The heat capacity at 300 K, entropy at 298 K and bulk modulus shown here for 14 crystals of space group Cmcm were obtained by calculation, with PBEsol as the method and VASP 6.6.1 as the program.

```
crystal  isobaric heat capacity at 300 K (J/(K·mol of atoms))  entropy at 298 K (J/(K·mol of atoms))  bulk modulus (GPa)
InI                                                      26.7                                  58.59                21.1
InCl                                                     26.4                                  51.82                21.9
K2CuP                                                    24.6                                  38.75                25.3
BaSn                                                     25.3                                  50.13                31.5
Sn                                                       24.2                                  45.52                36.2
Mg2Cd                                                    24.9                                  36.99                45.9
CaGe                                                     24.5                                  35.10                51.0
Ge                                                       23.2                                  33.66                59.1
MgSO4                                                    16.3                                  15.01                73.3
TiAl2                                                    23.0                                  24.28               109.6
TiSi2                                                    21.5                                  19.82               141.0
VAlB                                                     18.9                                  15.55               182.0
ZrPt                                                     24.7                                  38.99               182.1
NbB                                                      18.4                                  15.54               278.8
```

On the whole, crystals with a higher heat capacity at 300 K also have a higher entropy at 298 K, though the pattern is not without exceptions. One exception is Mg2Cd compared with Sn. Although the heat capacity at 300 K of Mg2Cd is higher, at 24.9 J/(K·mol of atoms) against 24.2 J/(K·mol of atoms), its entropy at 298 K of 36.99 J/(K·mol of atoms) is lower than the 45.52 J/(K·mol of atoms) of Sn.